**Calculated minimum direct gap and mean nearest-neighbour distance of films with (11-20) faces**

This table holds 15 films with (11-20) faces. Each row gives the minimum direct gap and mean nearest-neighbour distance, calculated with PBEsol in the unnamed code.

```
crystal           crystal structure    film  minimum direct gap (eV)  mean nearest-neighbour distance (Å)
KSrCO3F(11-20)                P-6m2   5.2 Å                      3.7                                1.822
Zn4TeSe2S(11-20)               P3m1   4.0 Å                      2.8                                2.341
Mg2Zn3S5(11-20)                 R3m   7.7 Å                      2.8                                2.302
CuScO2(11-20)                  R-3m   6.4 Å                      2.4                                1.855
ScZnInO4(11-20)                 R3m   8.5 Å                      1.9                                1.985
GaInP2(11-20)                  P3m1  10.0 Å                      1.5                                2.385
CdTe(11-20)                wurtzite  11.5 Å                      1.5                                2.770
BaNiF6(11-20)                  R-3m  11.0 Å                      1.2                                1.902
Cd2TeSe(11-20)                 P3m1  13.3 Å                      1.1                                2.649
YScInN3(11-20)                 P3m1  10.0 Å                      1.0                                2.170
Al2SbP(11-20)                   R3m  18.5 Å                      0.8                                2.434
GaIn4P5(11-20)                  R3m   6.1 Å                      0.8                                2.470
GaCuO2(11-20)                  R-3m   4.5 Å                      0.7                                1.839
InBP2(11-20)                    R3m   9.1 Å                      0.5                                2.084
AlInCO(11-20)                  P3m1   8.7 Å                      0.3                                1.914
```

We find no clear link between the mean nearest-neighbour distance and the minimum direct gap in these crystals. The mean nearest-neighbour distance of CdTe(11-20) is 2.770 Å. This is the largest value here. The smallest value belongs to KSrCO3F(11-20), at 1.822 Å.